# Comparison of bulk moduli across crystals of two elements

This table collects the bulk moduli of 9 crystals of two elements. The values come from r2SCAN calculations carried out in the unnamed plane-wave code. The mean atomic mass is not a computed result. It follows from the chemical formula.

```
crystal,mean atomic mass (u),bulk modulus (GPa)
TaC (rock salt),96.48,339
TiRu (CsCl type),74.47,229
TiCo3 (Pm-3m),56.17,202
Be5Au (F-43m),40.34,145
SmRh2 (Fd-3m),118.73,140
AuAg (R-3m),152.42,129
LaSe (rock salt),108.94,73
GaSb (I-4m2),95.74,58
BaS3 (P-42_1m),58.38,38
```

The data give no clear trend of mean atomic mass with bulk modulus. The bulk modulus ranges from 38 GPa for BaS3 to 339 GPa for TaC.